**Effective electron mass and band gap across crystals that contain germanium**

The table lists effective electron mass and band gap for 16 crystals that contain germanium, calculated with LAK in VASP. All structures were relaxed with PBE before these calculations. Not all of these crystals are known to be makeable. Some are purely hypothetical, and these calculations cannot tell which can be made.

| crystal | structure | electron mass (mₑ) | band gap (eV) |
|---|---|---|---|
| La3Ge2N3O4 | I-4m2 | 0.32 | 1.028 |
| HfGeSn2N4 | Cm | 0.52 | 1.663 |
| GeSnO3 | Amm2 | 0.35 | 1.732 |
| Ge2CSO | Cc | 0.36 | 2.037 |
| HfSi2GeO8 | Pmmm | 0.47 | 2.483 |
| SiGe5N8 | I-4 | 0.26 | 2.900 |
| MgGeO3 | I4/mcm | 0.32 | 3.141 |
| ZrGeO4 | P2_1/c | 0.55 | 3.160 |
| HfGeO4 | P2_1/c | 0.43 | 3.249 |
| Si2GeSnO8 | P3 | 0.56 | 3.443 |
| Si3Ge3N8 | C2 | 0.36 | 3.699 |
| SiGeO4 | P2_1/c | 0.36 | 3.733 |
| Mg2GeSnO6 | R3 | 0.33 | 3.905 |
| SiGeO4 | Pnc2 | 0.33 | 4.018 |
| ZrHfGe2O8 | I-4 | 1.03 | 4.752 |
| Mg2SiGeO6 | R3 | 0.40 | 5.414 |

At the top of the effective electron mass range is ZrHfGe2O8 with 1.03 mₑ. At the bottom is SiGe5N8 with 0.26 mₑ. Within these crystals, band gap says little about effective electron mass. Averaged over the 4 crystals that contain hafnium, effective electron mass is 0.61 mₑ. Over the remaining crystals it is 0.38 mₑ.